The table lists the band gap and ionisation energy of 13 films with (11-20) faces. All values were calculated with SCAN in VASP. Before these calculations, the structures were relaxed with PBE.

```
crystal	crystal structure	film	band gap (eV)	ionisation energy (eV)
Ge2PbTe3(11-20)	–	13 Å, Pb at the surface	0.50	4.2
BeSnAs2(11-20)	R3m	8.0 Å	0.50	5.1
GaInSb2(11-20)	P3m1	6.8 Å	0.61	5.0
Ge(11-20)	P6_3/mmc	16.2 Å, H-capped	0.69	4.4
Al2Ga3As3P2(11-20)	R3m	8.0 Å	1.38	5.5
Al2PN(11-20)	P3m1	8.7 Å	1.50	5.3
Cd5Te4S(11-20)	R3m	6.9 Å	1.70	5.6
ScGaN2(11-20)	P3m1	5.1 Å	1.76	4.6
Mg2ZnCdO4(11-20)	P3m1	5.1 Å	1.96	5.8
Al2In3As4P(11-20)	R3m	4.2 Å	1.99	5.6
CdS(11-20)	wurtzite	10.5 Å	2.07	6.3
Mg2PBr(11-20)	R3m	4.2 Å	2.19	5.5
CsKBr2(11-20)	R-3m	5.0 Å	4.82	6.0
```

The table shows a link between the two properties. A larger band gap mostly comes with a higher ionisation energy. ScGaN2(11-20) and Al2Ga3As3P2(11-20) go against this tendency. The band gap of ScGaN2(11-20) is larger, 1.76 eV against 1.38 eV. Yet its ionisation energy is lower, 4.6 eV against 5.5 eV. Mg2PBr(11-20) and Mg2ZnCdO4(11-20) also depart from the trend. With 2.19 eV, Mg2PBr(11-20) has a larger band gap than Mg2ZnCdO4(11-20), which has 1.96 eV. The ionisation energy of Mg2PBr(11-20) (5.5 eV) is still lower than the ionisation energy of Mg2ZnCdO4(11-20) (5.8 eV).